This section reports calculated maximum zone-centre phonon frequency without LO shift, density and lattice parameter a for 9 crystals with the rutile structure. All values come from PBEsol calculations carried out in GPAW.

\begin{tabular}{lrrr}
\hline
crystal & max. phonon at Γ, no LO shift (cm⁻¹) & density (g/cm³) & a (Å) \\
\hline
SnSe2 & 204.71 & 5.6 & 6.423 \\
SnS2 & 361.25 & 4.4 & 6.071 \\
PbO2 & 623.85 & 9.4 & 4.985 \\
WO2 & 731.15 & 10.9 & 4.954 \\
SnO2 & 736.70 & 6.9 & 4.762 \\
TiO2 & 796.62 & 4.3 & 4.598 \\
IrO2 & 743.44 & 11.8 & 4.467 \\
GeO2 & 833.92 & 6.1 & 4.435 \\
SiO2 & 923.90 & 4.2 & 4.210 \\
\hline
\end{tabular}

In terms of lattice parameter a, SnSe2 (6.423 Å) and SiO2 (4.210 Å) mark the two ends of the range. There is a general tendency for the maximum zone-centre phonon frequency without LO shift to be lower where the lattice parameter a is larger, although the pattern is not strict. One departure from the trend involves TiO2 and IrO2. The lattice parameter a is 4.598 Å for TiO2 and 4.467 Å for IrO2, whereas the maximum zone-centre phonon frequency without LO shift is 796.62 cm⁻¹ and 743.44 cm⁻¹ respectively, so the maximum zone-centre phonon frequency without LO shift of TiO2 is higher despite its larger lattice parameter a.